**Calculated minimum optical phonon frequency, Debye temperature and maximum zone-centre phonon frequency without LO shift for crystals that contain oxygen**

The table lists the minimum optical phonon frequency, Debye temperature and maximum zone-centre phonon frequency without LO shift of 8 crystals that contain oxygen, calculated with PET-OMat-S in UPET 0.3.1.

```
crystal,structure,min. optical phonon at Γ (cm⁻¹),elastic Debye temperature (K),"max. phonon at Γ, no LO shift (cm⁻¹)"
YVPb2O6,Amm2,46.4,227,821.04
Li4VInO6,Cm,113.2,389,818.12
Hf2NbAlO8,Cmm2,60.5,553,793.37
Sr2VGaO6,P4/mmm,-332.6,585,690.70
Ta2NbPO10,Cm,66.0,478,991.63
AlFe2BiO6,R3,113.8,474,630.35
MnZnCd2O4,P3m1,42.4,286,515.51
VIr3O8,Cmmm,165.1,478,723.13
```

Of all entries, the Debye temperature of Sr2VGaO6 was highest (585 K), and that of YVPb2O6 was lowest (227 K). No clear relation between Debye temperature and maximum zone-centre phonon frequency without LO shift was seen in this table. A similar Debye temperature did not mean a similar maximum zone-centre phonon frequency without LO shift: Ta2NbPO10 and AlFe2BiO6 had 478 K and 474 K, yet 991.63 cm⁻¹ and 630.35 cm⁻¹. A negative value in the phonon table stood for an imaginary frequency. This was read as a sign that the structure was not stable in the given form.